For 6 crystals of space group P-4m2 that contain chlorine I calculated the Young's modulus, volume per atom, longitudinal speed of sound and Debye temperature with PBEsol, using VASP. The results are in the table below.

| crystal | Young's modulus (GPa) | volume per atom (Å³) | longitudinal speed of sound (km/s) | elastic Debye temperature (K) |
|---|---|---|---|---|
| Cu2ICl | 37.21 | 22.285 | 3.63 | 188.72 |
| Cu2BrCl | 33.11 | 20.136 | 3.85 | 190.31 |
| Pt2NCl | 81.34 | 15.018 | 3.92 | 210.76 |
| Pd2NCl | 68.84 | 14.884 | 4.62 | 250.76 |
| Ni2NCl | 74.60 | 12.426 | 5.09 | 319.14 |
| Co2NCl | 86.33 | 12.172 | 5.49 | 341.32 |

- Of all entries, Cu2ICl has the largest volume per atom, at 22.285 Å³, and Co2NCl has the smallest, at 12.172 Å³.
- Sorting by Debye temperature gives the same sequence as sorting by volume per atom from the other end.
- In the series Ni2NCl 12.426 Å³, Pd2NCl 14.884 Å³, Pt2NCl 15.018 Å³, only one element changes, moving down its group, and the volume per atom goes up every time.